Arsenic-doped crystals compared by distance to the site's neighbours and change in volume per atom

For 6 arsenic-doped crystals, the table gives the distance to the site's neighbours and change in volume per atom that rSCAN calculations in VASP 6.6.1 yield.

\begin{tabular}{lrrrr}
\hline
crystal & crystal structure & defect & mean distance to neighbours (Å) & change in volume (\%) \\
\hline
Si5Ge3 & R3m & As-doped, cell of 32 atoms & 2.45 & 0.263 \\
Si3Ge5 & P3m1 & As-doped, cell of 32 atoms & 2.47 & 0.416 \\
PdSe2 & Pa-3 & As-doped, cell of 24 atoms & 2.51 & -0.568 \\
Si2Ge5Sn & P3m1 & As-doped, cell of 32 atoms & 2.52 & -1.055 \\
CdSe & wurtzite & As-doped, cell of 36 atoms & 2.60 & -0.103 \\
Mg3P2 & Ia-3 & As-doped, cell of 40 atoms & 2.63 & 0.546 \\
\hline
\end{tabular}

The change in volume per atom does not follow the distance to the site's neighbours in any clear way here.